## Results for crystals that contain tantalum: bulk modulus, Young's modulus and Poisson's ratio

My calculations with PET-OMat-S in UPET 0.3.1 gave the bulk modulus, Young's modulus and Poisson's ratio of the 19 crystals that contain tantalum shown in the table.

```
crystal,structure,bulk modulus (GPa),Young's modulus (GPa),Poisson's ratio
Ta2NiO6,P-1,82.3,116.4,0.2642
Ta2V2Si7Ge,Imm2,166.4,258.0,0.2416
TaV2WC4,C2/m,291.9,436.6,0.2507
Ta3VB4,Pm,276.9,503.2,0.1972
TiTa3O8,P2/m,220.8,264.9,0.3000
TaCoRuMo,Pmmm,240.1,195.0,0.3646
TaAl2Cu,I4/mmm,126.1,81.2,0.3927
TaNbMo,P3m1,202.0,141.5,0.3832
Ti3TaAl8,Imm2,111.4,180.9,0.2294
Ta3Nb2C5,C2/m,302.2,439.3,0.2577
Hf2TiTaN4,Cmmm,279.0,323.3,0.3069
Ta2VW3C6,Cm,329.0,489.4,0.2521
Ta2NbC3,P-6m2,232.3,169.5,0.3784
TaNbP2,Pc,196.9,281.8,0.2608
TiTa2CrN4,P3m1,207.9,135.3,0.3915
TiTaSiC,R3m,172.9,115.6,0.3886
TaGeC2,R3m,167.6,205.3,0.2958
TaMo3CN,Cm,253.5,217.2,0.3572
TiTa2NbO8,Cmm2,230.0,233.6,0.3307
```

I found the highest Poisson's ratio for TaAl2Cu, at 0.3927, while the lowest belongs to Ta3VB4, at 0.1972. There is a rough trend in the table. The crystals with a higher Young's modulus usually have a lower Poisson's ratio. For Hf2TiTaN4 and Ti3TaAl8, the relation is reversed. The Young's modulus of Hf2TiTaN4 is higher (323.3 GPa against 180.9 GPa), but its Poisson's ratio is higher (0.3069 against 0.2294).